## Calculated maximum atomic spin moment, substitution energy and maximum gap near the Fermi level of point defects in crystals that contain silicon

This table lists the maximum atomic spin moment, substitution energy and maximum gap near the Fermi level of 19 point defects in crystals that contain silicon, calculated with r2SCAN in the unnamed code.

| crystal | crystal structure | defect | max. spin moment of an atom (μB) | substitution energy (eV) | max. gap near the Fermi level (eV) |
|---|---|---|---|---|---|
| MgZnSiO4 | Imma | B-doped, cell of 56 atoms | 0.10 | 3.950 | 3.545 |
| Si2N2O | Cmc2_1 | V-doped, cell of 40 atoms | 0.79 | 1.792 | 1.603 |
| SiSn6O8 | F-43m | Fe-doped, cell of 60 atoms | 3.82 | 4.615 | 1.300 |
| K6Si2O7 | P2_1/c | N-doped, cell of 30 atoms | 0.52 | 5.278 | 1.964 |
| La2Si2O7 | P2_1/m | N-doped, cell of 44 atoms | 0.53 | 5.524 | 3.217 |
| TiSiC2 | P3m1 | P-doped, cell of 48 atoms | 0.11 | 1.444 | 0.732 |
| ZnAg2SiS4 | Pc | As-doped, cell of 32 atoms | 0.27 | 2.019 | 1.420 |
| ZrHfSiGeO8 | I-4 | Nb-doped, cell of 48 atoms | 0.54 | 3.513 | 2.855 |
| BeSiN2 | Pna2_1 | In-doped, cell of 32 atoms | 0.23 | 6.721 | 5.294 |
| ScGaSiGeO7 | P1 | B-doped, cell of 44 atoms | 0.46 | 0.497 | 3.434 |
| ZnSiN2 | Pna2_1 | Ag-doped, cell of 32 atoms | 0.26 | 3.765 | 2.690 |
| Si3GeSn2N8 | Pm | Sb-doped, cell of 28 atoms | 0.23 | 1.743 | 1.104 |
| Si3SnO8 | Immm | Bi-doped, cell of 48 atoms | 0.15 | 5.072 | 1.960 |
| YScSiO5 | C2 | F-doped, cell of 32 atoms | 0.27 | 2.223 | 4.717 |
| Si3N4 | P31c | Zn-doped, cell of 28 atoms | 0.40 | 6.624 | 4.616 |
| SiO2 | P6_322 | N-doped, cell of 36 atoms | 0.52 | 5.682 | 4.736 |
| Zn2SiSnO6 | R3 | Ag-doped, cell of 40 atoms | 0.41 | 4.051 | 2.007 |
| MgSiN2 | Pna2_1 | Na-doped, cell of 32 atoms | 0.28 | 3.580 | 4.048 |
| Mg2SiO4 | spinel | In-doped, cell of 56 atoms | 0.22 | 6.231 | 4.045 |

The maximum atomic spin moment ranges from 0.10 μB for B-doped MgZnSiO4 up to 3.82 μB for Fe-doped SiSn6O8. There is no clear connection between the maximum gap near the Fermi level and the maximum atomic spin moment for these crystals. The mean maximum atomic spin moment is 1.15 μB across the 4 crystals that contain tin, compared with 0.37 μB across the others.

All defects here are neutral. Their energies refer to atoms exchanged with the pure elements.